We calculate the effective electron mass and minimum direct gap of 12 crystals of space group P4/nmm with PBE, using FLEUR MaX-R8.1, and collect the results in the table below.

| crystal | electron mass (mₑ) | minimum direct gap (eV) |
|---|---|---|
| SrAgSeBr | 0.186 | 0.72 |
| ZrSO | 0.434 | 0.79 |
| SrAgSeCl | 0.225 | 1.08 |
| SrAgHSe | 0.194 | 1.14 |
| Ag2HBr | 0.526 | 1.25 |
| Ag2BrF | 0.277 | 1.69 |
| PbIF | 0.426 | 2.38 |
| PbBrF | 0.456 | 2.66 |
| LaIO | 1.030 | 3.35 |
| PbClF | 0.463 | 3.45 |
| BaIF | 0.520 | 4.06 |
| LaClO | 0.903 | 4.08 |

As a rule, where the effective electron mass is larger, the minimum direct gap is larger too. One departure is seen for Ag2HBr, whose effective electron mass of 0.526 mₑ is larger than the 0.456 mₑ of PbBrF, while its minimum direct gap of 1.25 eV is smaller than the 2.66 eV of PbBrF. A mean effective electron mass of 0.789 mₑ holds for the 3 crystals that contain oxygen, against 0.364 mₑ for the remaining ones. The effective electron mass of Ag2HBr (0.526 mₑ) is close to that of BaIF (0.520 mₑ), while their minimum direct gaps differ clearly: 1.25 eV against 4.06 eV. LaIO shows the largest effective electron mass in the table, at 1.030 mₑ, while SrAgSeBr has the smallest, at 0.186 mₑ.